### Calculated minimum direct gaps of crystals that contain hydrogen

The table below gives minimum direct gaps for 20 crystals that contain hydrogen, calculated with HSE06@PBE using GPAW 26.7.0. Before these calculations, all structures had been relaxed with PBEsol. The column with the mean atomic mass was not calculated. It is simply worked out from the chemical formula.

```json
[
  {"crystal": "Sr3ReH7 (P6_3/mmc)", "mean atomic mass (u)": 41.47, "minimum direct gap (eV)": 1.848},
  {"crystal": "Li3InH8N4 (I-4)", "mean atomic mass (u)": 12.48, "minimum direct gap (eV)": 2.084},
  {"crystal": "Lu2H2C (I-4m2)", "mean atomic mass (u)": 72.79, "minimum direct gap (eV)": 2.180},
  {"crystal": "Li4PH (I4_1/a)", "mean atomic mass (u)": 9.96, "minimum direct gap (eV)": 2.357},
  {"crystal": "Ca2HN (R-3m)", "mean atomic mass (u)": 23.79, "minimum direct gap (eV)": 3.210},
  {"crystal": "NaCdHBr2 (Pmmm)", "mean atomic mass (u)": 59.24, "minimum direct gap (eV)": 3.571},
  {"crystal": "PtH4 (I4_1md)", "mean atomic mass (u)": 39.82, "minimum direct gap (eV)": 3.629},
  {"crystal": "Ca3PH3 (Pm-3m)", "mean atomic mass (u)": 22.03, "minimum direct gap (eV)": 4.050},
  {"crystal": "CsNaH2O2 (Pm)", "mean atomic mass (u)": 31.65, "minimum direct gap (eV)": 4.318},
  {"crystal": "RbNaH2O2 (Pm)", "mean atomic mass (u)": 23.75, "minimum direct gap (eV)": 4.344},
  {"crystal": "K3ZnH5 (I4/mcm)", "mean atomic mass (u)": 20.86, "minimum direct gap (eV)": 4.852},
  {"crystal": "NaGaH4 (P4_2/nmc)", "mean atomic mass (u)": 16.12, "minimum direct gap (eV)": 4.876},
  {"crystal": "BaHF (half-Heusler)", "mean atomic mass (u)": 52.45, "minimum direct gap (eV)": 4.929},
  {"crystal": "CaH2 (Pnma)", "mean atomic mass (u)": 14.03, "minimum direct gap (eV)": 5.013},
  {"crystal": "Sr2H2BrCl (P4mm)", "mean atomic mass (u)": 48.77, "minimum direct gap (eV)": 5.053},
  {"crystal": "K2PtH6 (Fm-3m)", "mean atomic mass (u)": 31.04, "minimum direct gap (eV)": 5.084},
  {"crystal": "GaHO2 (Pmn2_1)", "mean atomic mass (u)": 25.68, "minimum direct gap (eV)": 5.095},
  {"crystal": "KPH2SO3 (Cm)", "mean atomic mass (u)": 19.02, "minimum direct gap (eV)": 6.052},
  {"crystal": "LiH2ClO (Cmcm)", "mean atomic mass (u)": 12.08, "minimum direct gap (eV)": 7.084},
  {"crystal": "AlHO2 (Pmn2_1)", "mean atomic mass (u)": 15.00, "minimum direct gap (eV)": 7.979}
]
```

Knowing the mean atomic mass of a crystal in this table tells you little about its minimum direct gap. AlHO2 has the largest minimum direct gap in the table, at 7.979 eV. The smallest minimum direct gap belongs to Sr3ReH7, at 1.848 eV. On average, the minimum direct gap is 5.812 eV for the 6 crystals that contain oxygen, and 3.767 eV for the rest.